# Computed minimum direct gaps of crystals that contain chlorine

SIESTA 5.4.2 calculations with LDA give the minimum direct gaps of the 7 crystals that contain chlorine listed here. All crystal structures had been relaxed with PBE+D3(BJ) prior to these calculations. Mean atomic masses are taken from the formulas rather than computed.

```
crystal       structure  minimum direct gap (eV)  mean atomic mass (u)
ZrTi3N4Cl4         Cmm2                     0.73                    36
TiCu2P2Cl2         Fmm2                     0.59                    44
Ti2AsPCl2            Pm                     0.65                    45
Zr2TiSnN4Cl4       Fmm2                     1.23                    46
ZrPCl              P3m1                     1.85                    53
ZrCl2               R3m                     1.48                    54
ZrHfCl8              P2                     3.41                    55
```

Among these crystals, ZrHfCl8 shows the largest minimum direct gap and TiCu2P2Cl2 the smallest, with 3.41 eV and 0.59 eV. Where the mean atomic mass is higher, the minimum direct gap is usually larger too. One departure: TiCu2P2Cl2 exceeds ZrTi3N4Cl4 in mean atomic mass (44 u against 36 u), while its minimum direct gap of 0.59 eV is smaller than the 0.73 eV of ZrTi3N4Cl4. Crystals that contain titanium (4 in total) average 0.80 eV in minimum direct gap, the others 2.25 eV.